### Point defects in crystals that contain molybdenum: distance to the site's neighbours and substitution energy

Below are 8 point defects in crystals that contain molybdenum with their distance to the site's neighbours and substitution energy, calculated with rev-vdW-DF2 using CP2K 2026.2.

```
crystal	crystal structure	defect	mean distance to neighbours (Å)	substitution energy (eV)
TaMoSe2S2	P-6m2	Te-doped, cell of 24 atoms	2.7387	0.77
MoS2	P6_3/mmc	Pd-doped, cell of 54 atoms	2.4762	4.81
WMoTe2Se2	P-6m2	Bi-doped, cell of 24 atoms	2.9036	1.33
TaMo3S8	Pmm2	Br-doped, cell of 24 atoms	2.6324	0.09
MoSeS	P6_3mc	I-doped, +1.5% biaxial strain in the (0001) plane, cell of 24 atoms	2.8190	2.11
TaMoSe4	P-6m2	Nb-doped, cell of 24 atoms	2.6065	-0.15
TaMoS4	P-6m2	As-doped, cell of 24 atoms	2.6477	2.52
TaWMo2Se8	Pmm2	I-doped, cell of 24 atoms	2.7908	1.07
```

The range of distance to the site's neighbours runs from 2.4762 Å for Pd-doped MoS2 up to 2.9036 Å for Bi-doped WMoTe2Se2. The substitution energy does not follow the distance to the site's neighbours in any clear way. Br-doped TaMo3S8 and As-doped TaMoS4 are almost level in distance to the site's neighbours, at 2.6324 Å and 2.6477 Å. In substitution energy they are well apart, at 0.09 eV and 2.52 eV. Crystals that contain selenium (5 of them) average 2.7717 Å in distance to the site's neighbours, against 2.5854 Å for the remainder. Defect energies refer to neutral defects, with atoms exchanged with the pure elements.